Calculated maximum atomic spin moment and volume per atom for crystals that contain magnesium

We calculated maximum atomic spin moment and volume per atom for 17 crystals that contain magnesium with PBE+U, using VASP, and put the results in the table below. Keep in mind that some of these crystals exist only on paper, and calculations of this kind can't say whether every one of them can be made.

| crystal | structure | max. spin moment of an atom (μB) | volume per atom (Å³) |
|---|---|---|---|
| Gd13Mg7Co4 | R3m | 7.14 | 26.16 |
| GdMg8In4 | C2/m | 6.99 | 23.86 |
| Eu4MgTl | Fmmm | 6.85 | 38.09 |
| Eu2Mg17Ir4 | I-42m | 6.75 | 22.11 |
| LaEuMgCu11 | Pmc2_1 | 6.70 | 15.95 |
| Na4MgMn3F12 | Cmmm | 4.67 | 14.26 |
| MgFeAs2O7 | C2 | 3.77 | 12.49 |
| Mg2V2FeO8 | Cmce | 3.72 | 11.66 |
| Mg2Nb2CrO8 | C2/c | 3.67 | 11.81 |
| Li2MgCrF7 | Ima2 | 2.91 | 12.17 |
| Mg2MnAs2O9 | I4cm | 2.72 | 14.57 |
| LiMgNiF6 | P-31c | 2.34 | 10.61 |
| Sr2MgCr2O7 | P-42_1m | 1.98 | 15.44 |
| Mg3NiGe2O8 | P-3m1 | 1.83 | 11.24 |
| SrMg3Ni2O6 | Cm | 1.76 | 10.87 |
| Mg2Ni9O13 | C2/m | 1.70 | 9.51 |
| Mg2AlCoO5 | Ima2 | 0.00 | 9.82 |

There's a general trend here: the larger the volume per atom, the larger the maximum atomic spin moment, more or less. It doesn't hold for Sr2MgCr2O7 compared with Mg2V2FeO8. Its volume per atom is larger (15.44 Å³ against 11.66 Å³), yet its maximum atomic spin moment, at 1.98 μB, is smaller than that of Mg2V2FeO8, at 3.72 μB. The range of volume per atom runs from 9.51 Å³ for Mg2Ni9O13 up to 38.09 Å³ for Eu4MgTl.